Point defects in crystals that contain tantalum: distance to the site's neighbours and change in volume per atom

Table 1 lists the distance to the site's neighbours and change in volume per atom of 8 point defects in crystals that contain tantalum, calculated at the r2SCAN level with the unnamed code.

```
crystal  crystal structure                      defect  mean distance to neighbours (Å)  change in volume (%)
TaPbSe2              P-6m2                       25% W                           2.5597                 -1.09
TaW                   P2/m  Nb-doped, cell of 32 atoms                           2.7825                 -0.01
Ta4As3P                 C2  Ge-doped, cell of 32 atoms                           2.6143                  0.13
HfTa3C4              Pm-3m   B-doped, cell of 32 atoms                           2.2568                  0.51
TaN                WC type   B-doped, cell of 36 atoms                           2.2373                  0.89
Ta2AsP                Imm2                      10% Hf                           2.6160                  1.29
Ta2VO6            P4_2/mnm  In-doped, cell of 36 atoms                           2.1531                  1.50
Ta2O5                 Pmmn                       5% Si                           2.0521                  2.75
```

At 2.7825 Å, the distance to the site's neighbours of Nb-doped TaW is the largest in the table. That of Ta2O5 with 5% Si, 2.0521 Å, is the smallest. There is a clear tendency for the change in volume per atom to be smaller in crystals whose distance to the site's neighbours is larger. For Ta2AsP with 10% Hf and TaPbSe2 with 25% W, the trend does not hold: the distance to the site's neighbours is 2.6160 Å for Ta2AsP with 10% Hf and 2.5597 Å for TaPbSe2 with 25% W, whereas the change in volume per atom is 1.29 % and -1.09 %, respectively, so the change in volume per atom of Ta2AsP with 10% Hf is larger.